## Shear modulus, band gap, bulk modulus and mean nearest-neighbour distance of crystals that contain magnesium

The shear modulus, band gap, bulk modulus and mean nearest-neighbour distance of 18 crystals that contain magnesium are shown below. They were computed with the unnamed code at the PBE+D3(BJ) level.

| crystal | structure | shear modulus (GPa) | band gap (eV) | bulk modulus (GPa) | mean nearest-neighbour distance (Å) |
|---|---|---|---|---|---|
| MgCdPI | P3m1 | 7 | 0.5 | 26.6 | 2.5596 |
| MgZn2Si3N6 | Cm | 91 | 1.0 | 171.6 | 1.7781 |
| MgSn3O4 | Cm | 18 | 1.2 | 36.0 | 2.0990 |
| Mg2ZnSi3N6 | Cm | 87 | 1.3 | 164.6 | 1.7792 |
| MgSiN2 | R3m | 82 | 1.6 | 159.7 | 1.7822 |
| MgSnO2 | Pm | 20 | 2.0 | 38.6 | 2.0511 |
| MgCdI4 | C2/m | 10 | 2.2 | 17.6 | 2.9350 |
| MgCdH4O4 | C2/m | 31 | 2.5 | 51.3 | 1.2157 |
| MgZnH4O4 | C2/m | 37 | 3.0 | 56.6 | 1.1974 |
| Mg2SiSnO6 | R3 | 96 | 3.5 | 164.7 | 1.8854 |
| MgCdCl4 | C2/m | 11 | 3.9 | 20.9 | 2.5418 |
| Mg2ZnCdCl8 | P-1 | 11 | 4.1 | 21.9 | 2.5057 |
| MgZnCl4 | C2/m | 12 | 4.4 | 22.9 | 2.4796 |
| MgH2O2 | P-3m1 | 42 | 4.5 | 55.7 | 1.1951 |
| Mg2BrCl3 | P3m1 | 12 | 4.6 | 21.2 | 2.5381 |
| Ca3MgCl8 | C2/m | 10 | 4.9 | 18.0 | 2.6105 |
| CaMg3Cl8 | C2/m | 11 | 5.3 | 20.2 | 2.5326 |
| MgCl2 | CdI2 type | 12 | 5.5 | 21.6 | 2.5041 |

The mean nearest-neighbour distance ranges from 1.1951 Å for MgH2O2 to 2.9350 Å for MgCdI4. Crystals with a higher shear modulus mostly have a smaller mean nearest-neighbour distance. The tendency does not hold for Mg2SiSnO6 and MgZnH4O4. The shear modulus of Mg2SiSnO6 is higher: 96 GPa against 37 GPa. But its mean nearest-neighbour distance is larger: 1.8854 Å against 1.1974 Å.